### Mean nearest-neighbour distance, transverse speed of sound and longitudinal speed of sound of crystals of space group P4/mmm that contain platinum

Here we give the mean nearest-neighbour distance, transverse speed of sound and longitudinal speed of sound of 11 crystals of space group P4/mmm that contain platinum. The values come from EAM calculations in LAMMPS.

```
crystal,mean nearest-neighbour distance (Å),transverse speed of sound (km/s),longitudinal speed of sound (km/s)
NiPt2W,2.678,1.59,3.946
CuPt,2.616,1.76,3.958
AgPt,2.754,1.80,4.003
TiAgPt2,2.808,1.76,4.102
NiPt,2.591,1.85,4.171
Fe6PdPt,2.573,2.01,4.368
FeCo2Pt,2.557,1.94,4.375
FeNiPdPt,2.591,2.06,4.385
FeCo6Pt7,2.614,2.00,4.417
Fe4Ni3Pt,2.511,2.12,4.506
AlNi6Pt,2.538,2.40,4.841
```

Of all crystals here, TiAgPt2 has the largest mean nearest-neighbour distance. Its value is 2.808 Å. The smallest mean nearest-neighbour distance belongs to Fe4Ni3Pt, with 2.511 Å. As a rule, the transverse speed of sound is lower where the mean nearest-neighbour distance is larger. The rule does not always hold. Compare FeNiPdPt and FeCo2Pt: mean nearest-neighbour distance 2.591 Å and 2.557 Å, transverse speed of sound 2.06 km/s and 1.94 km/s. Here the crystal with the larger mean nearest-neighbour distance has the higher transverse speed of sound, against the trend.